**Calculated maximum zone-centre phonon frequency without LO shift and formation energy for crystals that contain aluminium**

This table gives calculated values of the maximum zone-centre phonon frequency without LO shift and formation energy for 18 crystals that contain aluminium, obtained with PET-OMat-S in UPET 0.3.1.

```
crystal             max. phonon at Γ, no LO shift (cm⁻¹)  formation energy (eV/atom)
Al2Ga2In3P7 (R3m)                                    439                     −0.3687
AlP (wurtzite)                                       428                     −0.6259
TaAl3 (I4/mmm)                                       348                     −0.3216
Al2NiPt (Pmn2_1)                                     342                     −0.7600
YAlGa2N4 (C2/m)                                      661                     −0.6785
AlTlAsP (Pmm2)                                       385                     −0.1641
AlFe3 (Fm-3m)                                        353                     −0.1855
Al3Cu2Ru (P4/mmm)                                    387                     −0.4179
Al5Sb3As2 (R3m)                                      356                     −0.2455
Ti2NbAl3Co2 (Pmm2)                                   345                     −0.3600
TiAl4Mo (Amm2)                                       353                     −0.2992
AlTlAsP (Cc)                                         417                     −0.1860
ZrTaAl4Co6 (Pmm2)                                    355                     −0.4631
Sc2AlN3 (C2/m)                                       697                     −1.6518
Al2AuPd (Heusler)                                    235                     −0.5779
TiTaAl2C4 (C2/m)                                     728                     −0.1359
Al4As3P (Pmm2)                                       405                     −0.5141
AlCoNiIr (Pmmm)                                      336                     −0.3453
```

No crystal in the table exceeds the maximum zone-centre phonon frequency without LO shift of TiTaAl2C4, which is 728 cm⁻¹, and none falls below that of Al2AuPd, which is 235 cm⁻¹. Sorted by formation energy, the crystals show no systematic order in maximum zone-centre phonon frequency without LO shift.